Values of band gap, formation energy and mean nearest-neighbour distance obtained for crystals of space group Pmn2_1

Calculations with PBE+D3(BJ) in CP2K gave the band gap, formation energy and mean nearest-neighbour distance of 10 crystals of space group Pmn2_1, which are collected in the table below.

| crystal | band gap (eV) | formation energy (eV/atom) | mean nearest-neighbour distance (Å) |
|---|---|---|---|
| Sb2TeSI2 | 0.92 | -0.443 | 2.840 |
| Bi2S2ICl | 1.64 | -0.680 | 2.788 |
| In2AsP | 0.00 | -0.198 | 2.584 |
| BaCaH4 | 2.42 | -0.574 | 2.395 |
| Al2AsP | 1.43 | -0.526 | 2.384 |
| CaPbH4 | 0.00 | -0.097 | 2.309 |
| In2PN | 0.00 | 0.017 | 2.277 |
| Si2SnC | 0.44 | 0.348 | 2.073 |
| Al2PN | 0.30 | -0.811 | 2.014 |
| AlHO2 | 5.98 | -2.347 | 1.360 |

The formation energy ranged from -2.347 eV/atom for AlHO2 to 0.348 eV/atom for Si2SnC. The table showed a tendency for the band gap to be smaller in crystals where the formation energy was higher. One exception was Al2AsP, whose formation energy of -0.526 eV/atom was higher than the -0.811 eV/atom of Al2PN, while its band gap, 1.43 eV, was larger than that of Al2PN, 0.30 eV.